Net spin moment per atom and band gap of crystals that contain barium

For 10 crystals that contain barium, the table gives the net spin moment per atom and band gap as calculated with HSE06. The calculations were run in VASP. Before these calculations, the structures had been relaxed with r2SCAN.

| crystal | structure | net moment per atom (μB) | band gap (eV) |
|---|---|---|---|
| BaMnSbF | P4/nmm | 0.00 | 1.66 |
| Ba2NbRuO6 | Fm-3m | 0.10 | 0.00 |
| Ba2WMoO6 | Fm-3m | 0.20 | 0.00 |
| Ba2HfRuO6 | Fm-3m | 0.20 | 0.00 |
| Ba4TiTa2FeO12 | I4/mmm | 0.20 | 0.00 |
| Ba2GaOsO6 | Fm-3m | 0.30 | 1.96 |
| Ba2AlOsO6 | Fm-3m | 0.30 | 1.76 |
| Ba2InOsO6 | Fm-3m | 0.30 | 2.23 |
| BaNiF4 | Cmc2_1 | 0.33 | 5.54 |
| BaMnO3 | P6_3/mmc | 0.60 | 2.82 |

The smallest net spin moment per atom belongs to BaMnSbF, at 0.00 μB. The largest belongs to BaMnO3, at 0.60 μB. Crystals with a larger net spin moment per atom mostly have a larger band gap as well. Compare Ba2WMoO6 and BaMnSbF: the net spin moment per atom is larger for Ba2WMoO6 (0.20 μB, against 0.00 μB), but the band gap is smaller (0.00 eV, against 1.66 eV).